Surface energy, ionisation energy and electron affinity computed for films that contain tellurium

Calculations with PBEsol in VASP 6.6.1 give the surface energy, ionisation energy and electron affinity of the 9 films that contain tellurium shown in the table.

```
crystal,crystal structure,film,surface energy (J/m²),ionisation energy (eV),electron affinity (eV)
Cs2TeCl6(111),Fm-3m,12.1 Å,0.061,6.1,3.40
Mg3Te2S(11-20),P3m1,10.9 Å,0.333,5.7,3.43
CdTe(110),zinc blende,13.8 Å,0.270,5.2,4.01
HfTeO(11-20),P3m1,5.3 Å,0.677,5.3,4.23
Ge5Te4S(010),Cm,6.1 Å,0.437,4.8,4.32
LiScTe4(001),P2_1/c,13.9 Å,0.334,4.9,4.40
ZnHg3Te2Se2(010),Cm,10.9 Å,0.186,5.1,4.53
Cd2Pb3Te5(100),C2/m,6.4 Å,0.480,4.7,4.61
TeSe(100),C2,16.7 Å,0.520,5.1,4.97
```

Reading down the ionisation energy column, the highest value is that of Cs2TeCl6(111), 6.1 eV, and the lowest value is that of Cd2Pb3Te5(100), 4.7 eV. As a rule, though not without exception, a crystal with a higher ionisation energy has a smaller electron affinity. The trend does not hold for every pair. TeSe(100) has the higher ionisation energy (5.1 eV against 4.8 eV), yet its electron affinity is larger than that of Ge5Te4S(010) (4.97 eV against 4.32 eV).